Here are 15 crystals of four elements with their mean nearest-neighbour distance, formation energy and density. None of these numbers were measured. They come from PBEsol calculations run in VASP 6.6.1. One column needs no calculation. The mean atomic mass comes straight from the formula.

| crystal | structure | mean nearest-neighbour distance (Å) | mean atomic mass (u) | formation energy (eV/atom) | density (g/cm³) |
|---|---|---|---|---|---|
| In2CuAg9Sn4 | Cm | 2.86 | 108.7 | 0.01 | 9.52 |
| Sr3CdSiGe4 | Cm | 2.77 | 77.1 | −0.45 | 5.26 |
| Ni2Cu3Ag4Sn3 | P3m1 | 2.64 | 91.3 | 0.07 | 9.74 |
| ZnCdAsCl | P-6m2 | 2.63 | 72.0 | −0.23 | 4.93 |
| Al3In2Sb2As3 | R3m | 2.55 | 77.9 | −0.20 | 4.72 |
| Al4NiPt2Ir | Pmm2 | 2.55 | 93.6 | −0.86 | 11.50 |
| IrRuMo2Si8 | Cmmm | 2.47 | 59.2 | −0.30 | 6.54 |
| CaCu2GeSe4 | I-4 | 2.46 | 69.5 | −0.56 | 4.81 |
| Ga2InBiP2 | P3m1 | 2.43 | 87.5 | −0.12 | 5.71 |
| Li2ZrNiS4 | P2/m | 2.37 | 36.5 | −1.16 | 3.68 |
| Zr5HfCN5 | P3m1 | 2.27 | 59.7 | −1.82 | 8.34 |
| Sr2ScBiO6 | P4/mmm | 2.19 | 52.5 | −2.44 | 6.18 |
| HfTi3Nb2N6 | P3m1 | 2.15 | 49.3 | −1.70 | 8.14 |
| Ti2Nb2CN3 | Cmmm | 2.14 | 41.9 | −1.40 | 6.90 |
| Al6GaSbN8 | Pm | 1.91 | 29.1 | −1.02 | 4.26 |

- Sort the crystals by mean nearest-neighbour distance, and the formation energy mostly climbs along with it.
- Not every crystal fits. Sr3CdSiGe4 has a larger mean nearest-neighbour distance than Ga2InBiP2, 2.77 Å against 2.43 Å. Yet its formation energy is lower, −0.45 eV/atom against −0.12 eV/atom.
- Zr5HfCN5 breaks the pattern too when set beside Al6GaSbN8. It has the larger mean nearest-neighbour distance of the two, 2.27 Å against 1.91 Å. Its formation energy of −1.82 eV/atom is still lower than the −1.02 eV/atom found for Al6GaSbN8.

Keep in mind that a calculated crystal is not always a real one. These results do not show whether each can be made, and some exist only on paper.